Each of the 9 point defects in crystals that contain aluminium below is given with its substitution energy and gap between filled and empty levels. These were calculated with HSE06 in the unnamed code.

```
crystal	crystal structure	defect	substitution energy (eV)	gap between filled and empty levels (eV)
Al2Ru	Fddd	In-doped, cell of 48 atoms	1.75	0.56
LaAlO3	R-3c	Co-doped, cell of 40 atoms	5.08	2.95
Al4Bi2O9	Pbam	Ge-doped, cell of 30 atoms	0.41	1.97
MgAl2O4	Cmcm	Ni-doped, cell of 70 atoms	5.25	2.71
Al4Ga2Sb5As	P3m1	Si-doped, cell of 48 atoms	1.79	0.00
AlCuO2	P6_3/mmc	Co-doped, cell of 32 atoms	4.24	2.75
Al2O3	R-3c	Ag-doped, cell of 70 atoms	10.44	2.45
Al4SeC2S	I-4	Sb-doped, cell of 64 atoms	3.87	0.61
Al6Ge5	R-3c	As-doped, cell of 66 atoms	0.13	0.00
```

Of these crystals, 5 contain oxygen. Their mean gap between filled and empty levels is 2.57 eV, against 0.29 eV for the others. A higher substitution energy goes with a larger gap between filled and empty levels in most cases here. This does not hold for Si-doped Al4Ga2Sb5As and Ge-doped Al4Bi2O9. Si-doped Al4Ga2Sb5As has the higher substitution energy of the two, 1.79 eV against 0.41 eV. Its gap between filled and empty levels of 0.00 eV is smaller than the 1.97 eV of Ge-doped Al4Bi2O9. Ag-doped Al2O3 and Co-doped LaAlO3 likewise do not follow the tendency. With 10.44 eV, the substitution energy of Ag-doped Al2O3 is higher than the 5.08 eV of Co-doped LaAlO3. Its gap between filled and empty levels of 2.45 eV is nonetheless smaller than 2.95 eV. All defects here are neutral. The energies refer to exchange of atoms with the pure elements.